### Computed formation energy, lattice parameter a and density, crystals of the Cu3Au type that contain cadmium

For 8 crystals of the Cu3Au type that contain cadmium, formation energy, lattice parameter a and density were calculated with MACE-MPA-0, using MACE. The results are collected below.

| crystal | formation energy (eV/atom) | a (Å) | density (g/cm³) |
|---|---|---|---|
| NbCd3 | 0.1538 | 4.28 | 9.14 |
| Cd3Pb | 0.0505 | 4.68 | 8.84 |
| CdPb3 | 0.0331 | 4.91 | 10.27 |
| Mg3Cd | −0.0626 | 4.45 | 3.49 |
| Li3Cd | −0.1687 | 4.19 | 3.01 |
| LiCd3 | −0.1706 | 4.35 | 6.92 |
| CdPt3 | −0.1760 | 4.04 | 17.58 |
| Cd3Pd | −0.2259 | 4.26 | 9.54 |

Across these crystals, the formation energy varies without a clear dependence on the density. CdPt3 and Li3Cd mark the two ends of the range in density, with 17.58 g/cm³ and 3.01 g/cm³.